### Results for films that contain arsenic, mean nearest-neighbour distance, ionisation energy and band gap

The table below gives the mean nearest-neighbour distance, ionisation energy and band gap of 11 films that contain arsenic, all calculated with PBE in GPAW.

| crystal | crystal structure | film | mean nearest-neighbour distance (Å) | ionisation energy (eV) | band gap (eV) |
|---|---|---|---|---|---|
| Li3As(110) | Fm-3m | 15.2 Å | 2.592 | 3.94 | 1.12 |
| Ga2InSbAs2(11-20) | P3m1 | 8.6 Å | 2.548 | 4.78 | 0.84 |
| Ga3Sb2As(11-20) | P3m1 | 4.3 Å | 2.548 | 4.98 | 1.11 |
| Ga4InAs5(100) | Imm2 | 6.2 Å | 2.506 | 5.01 | 0.44 |
| In2AsP(100) | Pmn2_1 | 6.4 Å | 2.587 | 5.07 | 0.63 |
| MgSnAs2(11-20) | R3m | 8.7 Å | 2.580 | 5.08 | 0.56 |
| Ga2InAs3(100) | I-4m2 | 4.2 Å | 2.478 | 5.09 | 1.17 |
| AlGa5As6(010) | Cm | 6.1 Å | 2.484 | 5.13 | 0.38 |
| Ga2In3As5(010) | Cm | 4.2 Å | 2.520 | 5.15 | 1.50 |
| Al2Ga3As5(100) | Imm2 | 6.1 Å | 2.478 | 5.16 | 0.36 |
| GaCuAsBr(11-20) | R3m | 6.1 Å | 2.402 | 5.29 | 1.02 |

In most cases, the crystal with the higher ionisation energy has the smaller mean nearest-neighbour distance. An exception is In2AsP(100): its ionisation energy is higher than that of Ga2InSbAs2(11-20) (5.07 eV against 4.78 eV), yet its mean nearest-neighbour distance is larger (2.587 Å against 2.548 Å). The ionisation energy ranges from 3.94 eV for Li3As(110) to 5.29 eV for GaCuAsBr(11-20).